The table below lists the maximum atomic spin moment, distance to the site's neighbours and density of states near the Fermi level of 10 point defects in crystals that contain iron, as calculated with PBEsol in Quantum ESPRESSO 7.5.

| crystal | crystal structure | defect | max. spin moment of an atom (μB) | mean distance to neighbours (Å) | DOS within 0.4 eV of the Fermi level (states/eV per atom) |
|---|---|---|---|---|---|
| MnFe | CsCl type | 6.25% Ni | 1.873 | 2.42 | 1.4 |
| FeNi3Pt2 | P4/mmm | 25% Ag | 2.773 | 2.65 | 1.2 |
| FeCo | R-3m | Al-doped, cell of 32 atoms | 2.403 | 2.50 | 1.2 |
| Fe3Pt | Cu3Au type | Pb-doped, cell of 32 atoms | 2.588 | 2.67 | 1.1 |
| Fe3Ge | Cu3Au type | 25% Si | 2.135 | 2.51 | 0.9 |
| ZrFe2 | cubic Laves | Mn-doped, cell of 24 atoms | 1.841 | 2.46 | 0.9 |
| VFeRu2 | Heusler | 25% Ta | 3.070 | 2.62 | 0.9 |
| FeNi3 | Cu3Au type | 25% Zn | 2.796 | 2.49 | 0.8 |
| FeCoNiPt | Pmmm | 25% Cu | 2.925 | 2.59 | 0.8 |
| Ba2NbFeO6 | P4/mmm | 12.5% La | 3.251 | 2.81 | 0.2 |

Crystals with a larger maximum atomic spin moment mostly have a larger distance to the site's neighbours as well. FeCoNiPt with 25% Cu and Pb-doped Fe3Pt run against this tendency. Although FeCoNiPt with 25% Cu has the larger maximum atomic spin moment (2.925 μB, compared with 2.588 μB for Pb-doped Fe3Pt), its distance to the site's neighbours of 2.59 Å is smaller than the 2.67 Å of Pb-doped Fe3Pt. The largest maximum atomic spin moment in the table is found for Ba2NbFeO6 with 12.5% La (3.251 μB), the smallest for Mn-doped ZrFe2 (1.841 μB).